## Volume per atom and shear modulus of crystals of space group R-3 that contain oxygen

Below are the volume per atom and shear modulus of 8 crystals of space group R-3 that contain oxygen. None of these values is measured: each was calculated with PET-OMat-S, using UPET 0.3.1.

| crystal | volume per atom (Å³) | shear modulus (GPa) |
|---|---|---|
| Li2TaNbO6 | 10.95 | 96 |
| Li2IrOsO6 | 10.06 | 83 |
| MgTiO3 | 10.55 | 83 |
| Cu2WSnO6 | 11.44 | 79 |
| Cu2PtWO6 | 10.97 | 70 |
| NbAg2BiO6 | 13.39 | 55 |
| Ca2LaFeO6 | 13.65 | 47 |
| LiNbO3 | 11.62 | 31 |

The largest volume per atom here is that of Ca2LaFeO6, 13.65 Å³, and the smallest is found for Li2IrOsO6, 10.06 Å³. On the whole, the shear modulus is lower where the volume per atom is larger.

Compare Li2TaNbO6 with Li2IrOsO6: Li2TaNbO6 has the larger volume per atom (10.95 Å³ against 10.06 Å³) but the higher shear modulus (96 GPa against 83 GPa). Of the crystals in the table, 3 contain lithium. Their mean volume per atom is 10.88 Å³, whereas that of the rest is 12.00 Å³.